We calculated distance to the site's neighbours, substitution energy and change in volume per atom for 8 point defects in crystals that contain aluminium with PET-OMat-S, running UPET. The values follow.

| crystal | crystal structure | defect | mean distance to neighbours (Å) | substitution energy (eV) | change in volume (%) |
|---|---|---|---|---|---|
| Al4CoAg | R-3m | Ga-doped, cell of 24 atoms | 2.6291 | 0.8 | 2.332 |
| Al5Ga2Sb2As5 | R3m | Be-doped, cell of 42 atoms | 2.3890 | 0.7 | -1.309 |
| BaAlGe | P-6m2 | Sn-doped, +2.25% biaxial strain in the (0001) plane, cell of 24 atoms | 2.7389 | -0.1 | 0.056 |
| AlIr | CsCl type | Pt-doped, cell of 32 atoms | 2.6264 | 0.5 | 0.542 |
| Al2O3 | R-3c | Ga-doped, cell of 40 atoms | 2.0024 | 3.2 | 0.941 |
| ZnAlNO | Pca2_1 | C-doped, cell of 32 atoms | 1.9424 | 4.2 | 1.155 |
| Al2GaInO6 | Cm | Sn-doped, cell of 40 atoms | 2.0898 | 0.5 | -0.212 |
| Ga3AlN4 | P3m1 | Si-doped, cell of 32 atoms | 2.2530 | 6.9 | 5.561 |

- As a rule, though not in every case, the crystals with a higher substitution energy also have a larger change in volume per atom.
- Be-doped Al5Ga2Sb2As5 and Sn-doped BaAlGe go against this tendency. The substitution energy of Be-doped Al5Ga2Sb2As5 is 0.7 eV and that of Sn-doped BaAlGe is -0.1 eV, but the change in volume per atom of Be-doped Al5Ga2Sb2As5, -1.309 %, is smaller than that of Sn-doped BaAlGe, 0.056 %.
- The substitution energy is highest for Si-doped Ga3AlN4 and lowest for Sn-doped BaAlGe.

Energies are given for neutral defects, with the pure elements as the source and sink of atoms.